# Computed mean nearest-neighbour distance, density and minimum direct gap of crystals that contain oxygen

The table lists the mean nearest-neighbour distance, density and minimum direct gap of 10 crystals that contain oxygen, calculated with PBE+D4 in CP2K 2026.2. The calculations do not produce the mean atomic mass. The formula determines it.

| crystal | structure | mean nearest-neighbour distance (Å) | density (g/cm³) | mean atomic mass (u) | minimum direct gap (eV) |
|---|---|---|---|---|---|
| SiO2 | rutile | 1.769 | 4.203 | 20.0 | 5.146 |
| MgZn2CdO4 | Amm2 | 2.005 | 4.976 | 41.4 | 0.718 |
| ZnO | P4_2/mnm | 1.957 | 5.311 | 40.7 | 0.770 |
| Li2O | antifluorite | 1.990 | 2.045 | 10.0 | 5.385 |
| Si2N2O | Cmc2_1 | 1.672 | 2.813 | 20.0 | 5.865 |
| GaCuO2 | P6_3/mmc | 1.903 | 6.131 | 41.3 | 1.586 |
| LiNO3 | R-3c | 1.451 | 2.322 | 13.8 | 3.308 |
| InAgO2 | R-3m | 2.120 | 6.992 | 63.7 | 0.898 |
| SiO2 | P3_221 | 1.625 | 2.710 | 20.0 | 6.573 |
| Ga2SiO5 | Pnma | 1.718 | 4.472 | 30.9 | 3.293 |

At 6.573 eV, the minimum direct gap of SiO2 (P3_221) is the largest in the set. MgZn2CdO4 has the smallest, 0.718 eV. In general, where the minimum direct gap is larger, the mean atomic mass is lower.

Si2N2O and LiNO3 go the other way. Si2N2O has the larger minimum direct gap, 5.865 eV against 3.308 eV, and still its mean atomic mass is higher, 20.0 u against 13.8 u. Splitting the table, the 4 crystals that contain silicon give a mean minimum direct gap of 5.219 eV, the remaining ones 2.111 eV.